Computed Young's modulus and bulk modulus for crystals that contain magnesium

Computed with rigid-ion Morse (LAMMPS 22 Jul 2025): Young's modulus and bulk modulus for 9 crystals that contain magnesium.

```
crystal             Young's modulus (GPa)  bulk modulus (GPa)
MgZn3O4 (P-43m)                     99.23               143.4
MgZnO2 (R-3m)                      267.07               178.9
MgZn3Ge2O8 (R-3m)                  230.86               180.2
MgZnSiO4 (Cm)                       83.82               118.7
MgCo2O3 (P3m1)                      88.60               117.4
MgZnO2 (Pmm2)                       93.66               135.6
MgGe2O5 (P-1)                      153.63                93.5
SrMgO2 (Pnma)                       94.61                72.2
Mg4Ti2SiGeO12 (R3)                 212.77               177.1
```

The highest bulk modulus belongs to MgZn3Ge2O8 (180.2 GPa) and the lowest to SrMgO2 (72.2 GPa). Crystals with a higher bulk modulus mostly have a higher Young's modulus too. MgZnSiO4 and SrMgO2 go against this: MgZnSiO4 has the higher bulk modulus (118.7 GPa vs 72.2 GPa), yet its Young's modulus is lower (83.82 GPa vs 94.61 GPa). The 5 crystals that contain zinc have a mean bulk modulus of 151.4 GPa, the others 115.0 GPa.